All of the numbers in the following table come from calculations with PBEsol, run in GPAW with local orbitals. They give the work function and density of states near the Fermi level of 6 films that contain titanium. The structures used here were not relaxed with the same method but had been relaxed beforehand with PBE.

| crystal | crystal structure | film | work function (eV) | DOS within 0.2 eV of the Fermi level (states/eV per atom) |
|---|---|---|---|---|
| Ti2AlGa(110) | P4/mmm | 6.0 Å | 4.11 | 1.23 |
| Hf2TiVSi4(100) | – | 7 Å, V at the surface | 4.07 | 0.65 |
| Hf2TiNbSi4(100) | – | 7 Å, Nb at the surface | 4.02 | 0.66 |
| ZrTiGe2(010) | Amm2 | 5.8 Å | 4.01 | 0.87 |
| HfTiSi2(100) | – | 7 Å, Ti at the surface | 3.84 | 0.60 |
| Ti2O3(0001) | R-3c | 4.7 Å | 3.50 | 0.64 |

Of all the crystals listed, Ti2AlGa(110) has the highest density of states near the Fermi level (1.23 states/eV per atom) and HfTiSi2(100) the lowest (0.60 states/eV per atom). As a rule of thumb for this table, a larger work function mostly comes with a higher density of states near the Fermi level, even if not every pair of crystals follows it. Not every pair follows the trend, however. Hf2TiVSi4(100) has a larger work function than ZrTiGe2(010), with 4.07 eV compared with 4.01 eV, but its density of states near the Fermi level of 0.65 states/eV per atom is lower than the 0.87 states/eV per atom of ZrTiGe2(010). Averaged over the 3 crystals that contain silicon, the density of states near the Fermi level is 0.64 states/eV per atom. For all the other crystals, the average is 0.91 states/eV per atom.